Point defects in crystals that contain selenium: change in volume per atom and maximum gap near the Fermi level

For each of 15 point defects in crystals that contain selenium, the table gives change in volume per atom and maximum gap near the Fermi level. The values come from calculations with PBEsol, carried out in VASP.

```
crystal	crystal structure	defect	change in volume (%)	max. gap near the Fermi level (eV)
MgZnSe2	Cm	Al-doped, +0.8% biaxial strain in the (10-10) plane, cell of 32 atoms	0.81	1.489
Se	P3_221	P-doped, +1.6% biaxial strain in the (0001) plane, cell of 27 atoms	-0.96	0.261
Pb2SeS	C2/m	12.5% Al	-4.21	0.335
In2CdSe4	P-42m	Na-doped, +1% biaxial strain in the (001) plane, cell of 28 atoms	1.60	0.838
Cd4SeS3	P3m1	Cu-doped, cell of 32 atoms	-2.34	0.693
Zn3CdTe2Se2	Cmm2	Ga-doped, cell of 32 atoms	-0.29	0.501
MgSc2Se4	I4_1/amd	Cl-doped, cell of 28 atoms	-0.58	1.064
ZnCdSe2	P-4m2	B-doped, cell of 32 atoms	-1.42	0.642
MgZnSeS	P3m1	Te-doped, cell of 36 atoms	1.33	1.822
Be4Te3Se	P-43m	As-doped, cell of 32 atoms	-1.91	1.659
ZnIn2Se4	I-4	Pb-doped, −1% biaxial strain in the (001) plane, cell of 35 atoms	0.95	0.606
Cd3HgSeS3	P3m1	8.33% In	1.23	0.234
Mg2TeSe	Pmn2_1	S-doped, cell of 32 atoms	-2.43	1.978
MgHgTeSe	Pmm2	12.5% P	-2.07	0.475
Cd4TeSeS2	Pmm2	Cl-doped, cell of 32 atoms	1.08	0.246
```

The largest change in volume per atom in the table belongs to Na-doped In2CdSe4 (1.60 %), the smallest change in volume per atom to Pb2SeS with 12.5% Al (-4.21 %). No clear relation between maximum gap near the Fermi level and change in volume per atom is seen in this table.